**Table of maximum gap near the Fermi level and maximum atomic spin moment for copper interstitials**

For each of 12 copper interstitials, the table gives the maximum gap near the Fermi level and maximum atomic spin moment as calculated with PBEsol in Quantum ESPRESSO.

```
crystal    crystal structure                                                                     defect  max. gap near the Fermi level (eV)  max. spin moment of an atom (μB)
KCuO                  I4/mmm                                          Cu interstitial, cell of 37 atoms                               0.538                               0.1
NbVO5                     Cc                                          Cu interstitial, cell of 29 atoms                               0.618                               0.4
ZnSiN2                  P3m1                                          Cu interstitial, cell of 37 atoms                               0.705                               0.2
LiNbF6                   R-3  Cu interstitial, −2% biaxial strain in the (0001) plane, cell of 33 atoms                               1.361                               0.1
MnH4Cl2O2               C2/m                                          Cu interstitial, cell of 37 atoms                               1.441                               3.9
SiO2                  P3_221                                          Cu interstitial, cell of 28 atoms                               1.609                               0.1
Li2ZrF6                P-31m                                          Cu interstitial, cell of 28 atoms                               1.760                               0.1
Si3GeO8                   C2                                          Cu interstitial, cell of 25 atoms                               1.774                               0.3
LaYTa2O8                  C2                                          Cu interstitial, cell of 25 atoms                               1.798                               0.1
Li3VO4                Pmn2_1                                          Cu interstitial, cell of 33 atoms                               1.944                               0.3
CsHF2                 I4/mcm                                          Cu interstitial, cell of 33 atoms                               2.298                               0.5
HfO2                  P2_1/c                                          Cu interstitial, cell of 25 atoms                               2.401                               0.1
```

Extremes of maximum gap near the Fermi level: maximum 2.401 eV (the Cu interstitial in HfO2), minimum 0.538 eV (the Cu interstitial in KCuO). Sorting by maximum gap near the Fermi level does not bring the values of maximum atomic spin moment into any recognizable order.